Calculated formation energy, orbital moment of the most magnetic element and density of crystals that contain cobalt

The following table collects formation energy, orbital moment of the most magnetic element and density for 7 crystals that contain cobalt. These are calculated values, obtained with PBEsol using the unnamed plane-wave code.

```
crystal	structure	formation energy (eV/atom)	orbital moment of the most magnetic element (μB)	density (g/cm³)
ZnFeCo2	Heusler	-0.043	0.05	9.0
CoPt2	I4/mmm	-0.091	0.04	18.2
CoNiPt4	P4/nmm	-0.084	0.05	18.2
FeCo2Si	Heusler	-0.394	0.06	7.9
ZnFe2Co4Si	P4/nmm	-0.257	0.05	8.4
CaCoNiSn2	I-4m2	-0.289	0.08	6.7
MnCoRhGe	F-43m	-0.306	0.02	9.6
```

The orbital moment of the most magnetic element of CaCoNiSn2, 0.08 μB, is the highest in the table, while that of MnCoRhGe, 0.02 μB, is the lowest. If we compare the orbital moment of the most magnetic element with the density, we see a general tendency for a higher orbital moment of the most magnetic element to come with a lower density. An exception is CoNiPt4. Its orbital moment of the most magnetic element (0.05 μB) is higher than that of MnCoRhGe (0.02 μB), while its density (18.2 g/cm³) is higher than that of MnCoRhGe (9.6 g/cm³).